## Results for crystals of space group I-42m: calculated formation energy, volume per atom and density

The table below lists the formation energy, volume per atom and density of 10 crystals of space group I-42m, calculated with MACE-MPA-0+D3(BJ) in MACE 0.3.16. The mean atomic mass requires no calculation of the kind reported here, since it is fixed by the chemical formula.

<table>
<tr><th>crystal</th><th>formation energy (eV/atom)</th><th>volume per atom (Å³)</th><th>density (g/cm³)</th><th>mean atomic mass (u)</th></tr>
<tr><td>AlCd2AuTe4</td><td>-0.27</td><td>32.312</td><td>6.16</td><td>119.9</td></tr>
<tr><td>AlCd2AgTe4</td><td>-0.31</td><td>32.598</td><td>5.54</td><td>108.8</td></tr>
<tr><td>AlCd2CuTe4</td><td>-0.29</td><td>30.950</td><td>5.54</td><td>103.2</td></tr>
<tr><td>KYHf2O6</td><td>-3.47</td><td>13.168</td><td>7.33</td><td>58.1</td></tr>
<tr><td>HfSn3O8</td><td>-2.28</td><td>11.497</td><td>7.98</td><td>55.2</td></tr>
<tr><td>BaCaSn2O6</td><td>-2.45</td><td>13.552</td><td>6.26</td><td>51.1</td></tr>
<tr><td>BaSrZr2O6</td><td>-3.47</td><td>14.645</td><td>5.71</td><td>50.3</td></tr>
<tr><td>GeSn3O8</td><td>-1.81</td><td>10.999</td><td>7.00</td><td>46.4</td></tr>
<tr><td>Si3GeS8</td><td>-0.61</td><td>20.810</td><td>2.75</td><td>34.4</td></tr>
<tr><td>YTiAl2O6</td><td>-3.18</td><td>9.596</td><td>4.96</td><td>28.7</td></tr>
</table>

On the whole, a larger volume per atom is accompanied by a higher mean atomic mass. One departure from the trend concerns Si3GeS8 and HfSn3O8. With 20.810 Å³ against 11.497 Å³, Si3GeS8 has the larger volume per atom, but its mean atomic mass (34.4 u) is lower than that of HfSn3O8 (55.2 u).